### Calculated values of change in volume per atom and distance to the site's neighbours across point defects in crystals that contain silicon

This table summarises the change in volume per atom and distance to the site's neighbours of 11 point defects in crystals that contain silicon. Each value comes from an r2SCAN calculation run in the unnamed code.

| crystal | crystal structure | defect | change in volume (%) | mean distance to neighbours (Å) |
|---|---|---|---|---|
| SiGe2Sn | Pm | 8.33% Sb | 2.26 | 2.78 |
| Ni3PdSi4 | Pm | 8.33% Zn | 1.63 | 2.59 |
| PdPtSi2 | P2_1/m | 25% Ge, −3% biaxial strain in the (010) plane | 1.63 | 2.63 |
| WSi2 | P6_222 | 2.78% Sn | 1.32 | 2.70 |
| ZnAl6SiN8 | Pm | O-doped, cell of 32 atoms | 1.07 | 1.99 |
| ZrSiS | P4/nmm | 25% Ga | 0.93 | 2.69 |
| MgSiP2 | I-42d | In-doped, cell of 40 atoms | 0.05 | 2.58 |
| Si3GeSn | R3m | P-doped, cell of 30 atoms | −0.21 | 2.44 |
| Ag2HgSiSe2S2 | C2 | As-doped, cell of 32 atoms | −0.31 | 2.36 |
| Si2Ge3Sn | Cm | 8.33% P | −0.40 | 2.45 |
| BaSi2 | Pnma | Ni-doped, cell of 24 atoms | −1.29 | 2.38 |

In terms of distance to the site's neighbours, the extremes are SiGe2Sn with 8.33% Sb (2.78 Å) and O-doped ZnAl6SiN8 (1.99 Å). On the whole, the distance to the site's neighbours tends to rise with the change in volume per atom. O-doped ZnAl6SiN8 and Si2Ge3Sn with 8.33% P go against this tendency. O-doped ZnAl6SiN8 has the larger change in volume per atom (1.07 % against −0.40 %), yet its distance to the site's neighbours is smaller (1.99 Å against 2.45 Å). Ni3PdSi4 with 8.33% Zn and ZrSiS with 25% Ga provide a further counter-example. The change in volume per atom is larger for Ni3PdSi4 with 8.33% Zn than for ZrSiS with 25% Ga, at 1.63 % and 0.93 % respectively, whereas the distance to the site's neighbours of Ni3PdSi4 with 8.33% Zn (2.59 Å) is smaller than that of ZrSiS with 25% Ga (2.69 Å).